# Maximum atomic spin moment and density of states near the Fermi level of crystals that contain iron

The table below lists the maximum atomic spin moment and density of states near the Fermi level of 10 crystals that contain iron, which I calculated with PBE in VASP 6.6.1.

\begin{tabular}{lrr}
\hline
crystal & max. spin moment of an atom (μB) & DOS within 0.2 eV of the Fermi level (states/eV per atom) \\
\hline
FePb (P2\_13) & 2.61 & 1.1 \\
Fe5W3 (Im-3m) & 2.45 & 1.0 \\
MnFe4Co2 (Fmm2) & 2.61 & 1.0 \\
Fe4Ni (I4/m) & 2.57 & 0.9 \\
Fe3CoNiPd (Amm2) & 2.83 & 0.9 \\
Fe2SiGe (P2\_1) & 1.10 & 0.9 \\
Mn5FeSn2 (Amm2) & 1.83 & 0.9 \\
ZrTiFe2H2 (Amm2) & 0.37 & 0.8 \\
Mn2Fe3Ni5 (P2/m) & 3.31 & 0.7 \\
FeCu2SnSe4 (I-42m) & 3.12 & 0.4 \\
\hline
\end{tabular}

Knowing the maximum atomic spin moment of a crystal in this set tells me little about its density of states near the Fermi level. Of all entries, Mn2Fe3Ni5 shows the largest maximum atomic spin moment (3.31 μB), while ZrTiFe2H2 shows the smallest maximum atomic spin moment (0.37 μB). Calculations of this kind cannot tell me whether every crystal here can be made, and some are known only on paper.